Results for films that contain barium: surface energy and density of states near the Fermi level

This table covers 13 films that contain barium. The surface energy and density of states near the Fermi level shown for each were computed with PBEsol, and the runs were done in Quantum ESPRESSO.

```json
[
  {"crystal": "BaGe3(10-11)", "crystal structure": "P6_3/mmc", "film": "11.5 Å", "surface energy (J/m²)": 0.49, "DOS within 0.2 eV of the Fermi level (states/eV per atom)": 0.25},
  {"crystal": "BaSrCa8(110)", "crystal structure": "P4/m", "film": "12.4 Å", "surface energy (J/m²)": 0.57, "DOS within 0.2 eV of the Fermi level (states/eV per atom)": 1.34},
  {"crystal": "Ba2LiOsO6(110)", "crystal structure": "Fm-3m", "film": "5.7 Å", "surface energy (J/m²)": 0.67, "DOS within 0.2 eV of the Fermi level (states/eV per atom)": 0.55},
  {"crystal": "BaGe2(110)", "crystal structure": "I4_1/amd", "film": "5.0 Å", "surface energy (J/m²)": 0.54, "DOS within 0.2 eV of the Fermi level (states/eV per atom)": 0.27},
  {"crystal": "BaCaSi4(110)", "crystal structure": "C222_1", "film": "19.5 Å", "surface energy (J/m²)": 0.77, "DOS within 0.2 eV of the Fermi level (states/eV per atom)": 0.27},
  {"crystal": "Ba2Mg(101)", "crystal structure": "I4/mcm", "film": "5.6 Å", "surface energy (J/m²)": 0.37, "DOS within 0.2 eV of the Fermi level (states/eV per atom)": 1.76},
  {"crystal": "BaRu2As2(101)", "crystal structure": "I4/mmm", "film": "11.8 Å", "surface energy (J/m²)": 1.42, "DOS within 0.2 eV of the Fermi level (states/eV per atom)": 0.67},
  {"crystal": "BaIn4(100)", "crystal structure": "I4/mmm", "film": "4.9 Å", "surface energy (J/m²)": 0.62, "DOS within 0.2 eV of the Fermi level (states/eV per atom)": 0.79},
  {"crystal": "BaPtSi(001)", "crystal structure": "P2_13", "film": "6.6 Å", "surface energy (J/m²)": 1.09, "DOS within 0.2 eV of the Fermi level (states/eV per atom)": 0.46},
  {"crystal": "BaZrPI(11-20)", "crystal structure": "R3m", "film": "6.1 Å", "surface energy (J/m²)": 0.59, "DOS within 0.2 eV of the Fermi level (states/eV per atom)": 0.69},
  {"crystal": "BaSrSi4(100)", "crystal structure": "I-4m2", "film": "6.7 Å", "surface energy (J/m²)": 0.88, "DOS within 0.2 eV of the Fermi level (states/eV per atom)": 0.45},
  {"crystal": "BaNiAgP2(100)", "crystal structure": "I-4m2", "film": "8.2 Å", "surface energy (J/m²)": 0.67, "DOS within 0.2 eV of the Fermi level (states/eV per atom)": 0.62},
  {"crystal": "Ba2CuO3(010)", "crystal structure": "Immm", "film": "6.2 Å", "surface energy (J/m²)": 0.88, "DOS within 0.2 eV of the Fermi level (states/eV per atom)": 0.32}
]
```

The density of states near the Fermi level spans from 0.25 states/eV per atom for BaGe3(10-11) to 1.76 states/eV per atom for Ba2Mg(101). Across the table, the density of states near the Fermi level does not follow the surface energy in any obvious way.